# Calculated volume per atom and Young's modulus for crystals that contain tungsten

We used UPET 0.3.1 with PET-OMat-S to calculate the volume per atom and Young's modulus of 14 crystals that contain tungsten, and the table summarizes what came out. Unlike the other columns, the mean atomic mass comes straight from the chemical formula and was not calculated.

| crystal | structure | mean atomic mass (u) | volume per atom (Å³) | Young's modulus (GPa) |
|---|---|---|---|---|
| WSO6 | P4/mmm | 39.0 | 12.6 | 272 |
| Al10CuW | R-3 | 43.1 | 15.7 | 84 |
| TiW3N2 | Imm2 | 104.6 | 12.2 | 292 |
| TiWSi2Ge2 | F222 | 72.2 | 14.7 | 276 |
| WN | WC type | 98.9 | 10.4 | 366 |
| WN | wurtzite | 98.9 | 11.9 | 250 |
| HfWO4 | P4/mmm | 71.1 | 10.8 | 340 |
| ReWMoO9 | P2/m | 50.8 | 15.3 | 261 |
| Ta2WMoN4 | Amm2 | 87.2 | 10.6 | 473 |
| NbW3Si8 | Immm | 72.4 | 14.0 | 366 |
| ZrTaW2Si8 | C222 | 72.0 | 14.6 | 290 |
| W2MoSi5Ge | Cm | 75.2 | 13.9 | 363 |
| WSiGe | Fdd2 | 94.9 | 14.5 | 201 |
| Ti5W3 | Im-3m | 98.9 | 16.3 | 80 |

On the whole, crystals with a larger volume per atom tend to have a lower Young's modulus, although the trend is not without exceptions. NbW3Si8 and WN (wurtzite) go against this tendency: with a volume per atom of 14.0 Å³, NbW3Si8 exceeds WN (wurtzite) (11.9 Å³) in this respect, yet its Young's modulus, 366 GPa, is higher than that of WN (wurtzite), 250 GPa.